Below are 10 crystals of space group Cmcm that contain oxygen with their density and minimum direct gap. The values were calculated with PBE, using VASP. The mean atomic masses are taken from the formulas and were not calculated.

```
crystal	density (g/cm³)	mean atomic mass (u)	minimum direct gap (eV)
MgSO4	2.9	20.06	5.52
Y2SiO5	4.4	35.74	3.82
LaNbAl2O7	4.9	36.16	3.41
MoTeO6	4.8	39.94	0.19
Ag2SiO3	5.3	48.64	1.02
BaZr2SnO6	5.9	53.45	2.66
ZnPtO3	9.5	61.69	1.38
SrZnTeO	5.5	74.15	1.35
SrCdTeO	5.7	85.91	0.30
SrHgTeO	6.1	107.95	0.16
```

Crystals with a higher mean atomic mass mostly have a higher density as well, though not without exceptions. An exception is SrZnTeO: its mean atomic mass is higher than that of BaZr2SnO6 (74.15 u against 53.45 u), yet its density is lower (5.5 g/cm³ against 5.9 g/cm³). Although its atoms are heavier, SrZnTeO is less dense than BaZr2SnO6, because its volume per atom is larger: 22.5 Å³ against 15.0 Å³. Density is mean atomic mass over volume per atom, so the extra room outweighs the extra mass. The density is highest for ZnPtO3 (9.5 g/cm³) and lowest for MgSO4 (2.9 g/cm³).